### Calculated maximum shift of a host atom, defect formation energy and outward shift of the neighbours for point defects in crystals that contain phosphorus

The maximum shift of a host atom, defect formation energy and outward shift of the neighbours shown here were calculated for 19 point defects in crystals that contain phosphorus with UPET at the PET-OMat-S+D3(BJ) level.

```
crystal,crystal structure,defect,max. shift of a host atom (Å),defect formation energy (eV),mean outward shift of neighbours (Å)
AlIn3Sb2P2,R3m,"Al vacancy, cell of 31 atoms",2.09,1.429,-0.5
Al5GaSb4P2,Cm,"Sb vacancy (site 2 of 4), cell of 35 atoms",0.78,2.467,-0.4
Ga3SbAsP,Imm2,"Sb vacancy, cell of 29 atoms",0.66,1.509,-0.5
Ga3In3As5P,P3m1,"In vacancy (site 3 of 3), cell of 35 atoms",0.52,2.484,-0.5
Ga2In3As2P3,R3m,"As vacancy (next to 1 Ga and 3 In), cell of 29 atoms",0.43,1.626,-0.3
Al6As5P,Cm,"Al vacancy (site 3 of 4), cell of 35 atoms",0.41,4.403,-0.2
AlIn5P6,P-4m2,"In vacancy (site 3 of 3), cell of 23 atoms",0.34,4.120,-0.3
Al2In2AsP3,Cm,"P vacancy (next to 1 Al and 3 In), +0.5% biaxial strain in the (001) plane, cell of 47 atoms",0.33,2.525,-0.2
Al2InBP4,P3m1,"Al vacancy (site 1 of 2), cell of 31 atoms",0.33,3.737,-0.2
GaAlP2,R3m,"P vacancy (next to 1 Al and 3 Ga), cell of 31 atoms",0.28,3.361,-0.1
GaIn2P3,P3m1,"In vacancy (site 1 of 2), cell of 23 atoms",0.28,4.035,-0.3
Sr3GaP3,Cmce,"Sr vacancy (8-fold site), cell of 27 atoms",0.26,4.341,0.0
GaP,wurtzite,"Ga vacancy, −1.5% biaxial strain in the (0001) plane, cell of 35 atoms",0.25,3.488,-0.2
Al4GaP5,Imm2,"Al vacancy (site 1 of 2), cell of 29 atoms",0.20,5.211,-0.2
AlIn3P4,Pmm2,"Al-on-In antisite (site 1 of 2), cell of 32 atoms",0.15,-0.733,-0.2
Al2InAsP2,P3m1,"As-on-Al antisite (next to 3 As and 1 P), cell of 54 atoms",0.13,2.182,0.1
PtP2,Pa-3,"Pt vacancy, cell of 23 atoms",0.07,3.990,-0.1
In2AsP,R3m,"As-on-P antisite, cell of 28 atoms",0.07,0.021,0.1
Li4Zn4As3P,P-43m,"Li-on-Zn antisite, cell of 24 atoms",0.05,-0.265,0.0
```

The Al vacancy in Al4GaP5 and the Al-on-In antisite in AlIn3P4 mark the two ends of the range in defect formation energy, with 5.211 eV and -0.733 eV. The table shows no clear relation between defect formation energy and maximum shift of a host atom.